This entry collects the refractive index and static permittivity of 12 crystals that contain indium. The values are results of PBE calculations performed with Quantum ESPRESSO.

```
crystal	long-wavelength refractive index	static relative permittivity
AlGaInP3 (Cm)	3.159	12.6
Sc2InN3 (P-3m1)	3.083	51.8
YScIn2N4 (Pmm2)	3.080	70.2
Al3Ga2InP6 (Cm)	3.066	11.8
Y2ScInN4 (C2/m)	3.063	55.8
Al2InP3 (Pmm2)	3.003	11.5
ScAlInN3 (P-3m1)	2.962	37.4
AlGaInN3 (P3m1)	2.818	45.5
Al2GaInN4 (P-42m)	2.399	10.3
Al2InN3 (Cmc2_1)	2.355	10.6
InPS4 (I-4)	2.323	9.1
InTlF6 (R-3)	1.615	7.4
```

- The static permittivity ranges from 7.4 for InTlF6 to 70.2 for YScIn2N4.
- As a rule, the static permittivity and the refractive index rise together in this table, although individual crystals may depart from this.
- An exception is found in Y2ScInN4 and AlGaInP3. The static permittivity of Y2ScInN4 is higher (55.8 against 12.6), but its refractive index, at 3.063, is lower than that of AlGaInP3, at 3.159.
- Taking separately the 4 crystals that contain scandium, one obtains a mean static permittivity of 53.8. The remaining crystals give 14.8.